I calculated the Fermi velocity, density of states near the Fermi level and maximum zone-centre phonon frequency without LO shift of 8 crystals of two elements with HSEsol, using the unnamed code, and put the results in the table below.

\begin{tabular}{lrrr}
\hline
crystal & mean Fermi velocity (×10⁵ m/s) & DOS within 0.2 eV of the Fermi level (states/eV per atom) & max. phonon at Γ, no LO shift (cm⁻¹) \\
\hline
V2In (I4/mmm) & 5.504 & 0.44 & 330 \\
TaS (NiAs type) & 7.675 & 0.46 & 407 \\
NbS (NiAs type) & 6.743 & 0.52 & 410 \\
Nb2Ru (I4/mmm) & 5.614 & 0.55 & 282 \\
Hf2N (CdI2 type) & 4.023 & 0.55 & 529 \\
Ta2Ru (I4/mmm) & 4.899 & 0.58 & 217 \\
CoMo (Pmma) & 5.493 & 0.62 & 272 \\
RuMo (Pmma) & 4.355 & 0.84 & 211 \\
\hline
\end{tabular}

I get the highest maximum zone-centre phonon frequency without LO shift for Hf2N, 529 cm⁻¹, and the lowest maximum zone-centre phonon frequency without LO shift for RuMo, 211 cm⁻¹. The density of states near the Fermi level and the maximum zone-centre phonon frequency without LO shift run against each other fairly well: a higher density of states near the Fermi level mostly means a lower maximum zone-centre phonon frequency without LO shift, with some exceptions. It doesn't hold for every pair. For Hf2N I get a density of states near the Fermi level of 0.55 states/eV per atom and a maximum zone-centre phonon frequency without LO shift of 529 cm⁻¹, for V2In a density of states near the Fermi level of 0.44 states/eV per atom and a maximum zone-centre phonon frequency without LO shift of 330 cm⁻¹, so Hf2N has the higher density of states near the Fermi level but its maximum zone-centre phonon frequency without LO shift is higher. Averaged over the 3 crystals that contain ruthenium, the maximum zone-centre phonon frequency without LO shift is 237 cm⁻¹. For the rest it is 390 cm⁻¹.